Computed minimum direct gap, volume per atom and formation energy for crystals of space group I-42d

The minimum direct gap, volume per atom and formation energy of 9 crystals of space group I-42d are listed in the table below. All values were calculated with MS1 in VASP.

| crystal | minimum direct gap (eV) | volume per atom (Å³) | formation energy (eV/atom) |
|---|---|---|---|
| CaTiN2 | 3.07 | 14.6 | −1.38 |
| MgTiN2 | 3.08 | 12.5 | −1.29 |
| TiZnN2 | 2.83 | 12.1 | −0.85 |
| BeGeN2 | 3.81 | 9.2 | −0.70 |
| TiCdN2 | 2.85 | 14.1 | −0.67 |
| MgGeN2 | 3.07 | 11.7 | −0.63 |
| Al2GeSe | 1.82 | 23.9 | −0.42 |
| MgGeP2 | 1.99 | 22.1 | −0.39 |
| AlAuTe2 | 0.52 | 29.5 | −0.36 |

Values of the formation energy range from −1.38 eV/atom for CaTiN2 to −0.36 eV/atom for AlAuTe2. An inverse relation between minimum direct gap and formation energy is seen: the crystals with a larger minimum direct gap mostly show a lower formation energy. Counter to the trend, BeGeN2 shows a formation energy of −0.70 eV/atom, which is higher than the −1.38 eV/atom found for CaTiN2, even though BeGeN2 has the larger minimum direct gap (3.81 eV against 3.07 eV). In the comparison of MgGeN2 with TiZnN2, a similar deviation is observed. The larger minimum direct gap is found for MgGeN2, with 3.07 eV against 2.83 eV, while the formation energy of MgGeN2, −0.63 eV/atom, is higher than the −0.85 eV/atom calculated for TiZnN2. When the table is divided into the 4 crystals that contain titanium and the others, mean formation energies of −1.05 eV/atom and −0.50 eV/atom are found, respectively.